### Computed values for films with (001) faces: surface energy and mean nearest-neighbour distance

The following data cover 10 films with (001) faces. Their surface energy and mean nearest-neighbour distance were calculated with PET-OMat-S, using UPET.

```
crystal           crystal structure    film  surface energy (J/m²)  mean nearest-neighbour distance (Å)
YB12(001)                     Fm-3m  11.2 Å                    3.3                               1.7733
Al3Rh2Ir(001)                  C2/m  19.0 Å                    1.7                               2.5595
Rb2CuBr2Cl2(001)               Cmce  10.7 Å                    0.1                               2.6414
Al2O3(001)                     C2/m   5.5 Å                    0.9                               1.7620
Ag4WO4(001)                  I4/mmm   9.7 Å                    0.3                               2.1250
Pb3TeSe2(001)                  Immm  13.2 Å                    0.3                               2.9665
CoNiAs2(001)                   Pnnm   5.4 Å                    1.1                               2.3194
Nb2W(001)                    I4/mmm   4.9 Å                    2.3                               2.7213
Ni3Pt2(001)                    C2/m  12.6 Å                    2.1                               2.5285
Ni2SiGe(001)                   P2_1   9.4 Å                    0.7                               2.3093
```

No clear pattern links the surface energy to the mean nearest-neighbour distance in these data. At 3.3 J/m², the surface energy of YB12(001) is the highest in the table. The surface energy of Rb2CuBr2Cl2(001), at 0.1 J/m², is the lowest.